# The lattice parameters a of crystals with the rock-salt structure

In this example, VASP 6.6.1 and BLYP were used to calculate the lattice parameters a for 11 crystals with the rock-salt structure, and the results are collected in the table below. The column with the mean atomic mass is worked out from the formula and is not an output of the calculations.

| crystal | a (Å) | mean atomic mass (u) |
|---|---|---|
| LiCl | 5.225 | 21.2 |
| MgS | 5.284 | 28.2 |
| FeO | 4.365 | 35.9 |
| GaN | 4.333 | 41.9 |
| CdS | 5.578 | 72.2 |
| NaI | 6.663 | 74.9 |
| CdSe | 5.885 | 95.7 |
| PbS | 6.138 | 119.6 |
| WGe | 5.249 | 128.2 |
| PbSe | 6.363 | 143.1 |
| PbTe | 6.741 | 167.4 |

As a general pattern, the lattice parameter a tends to be larger where the mean atomic mass is higher. Some crystals may not follow it. Looking closely, WGe and NaI do not fit the pattern. The mean atomic mass is 128.2 u for WGe and 74.9 u for NaI, while the lattice parameter a is 5.249 Å for WGe and 6.663 Å for NaI, so the lattice parameter a of WGe is smaller. On average, the lattice parameter a is 6.414 Å for the 3 crystals that contain lead and 5.323 Å for the remaining ones.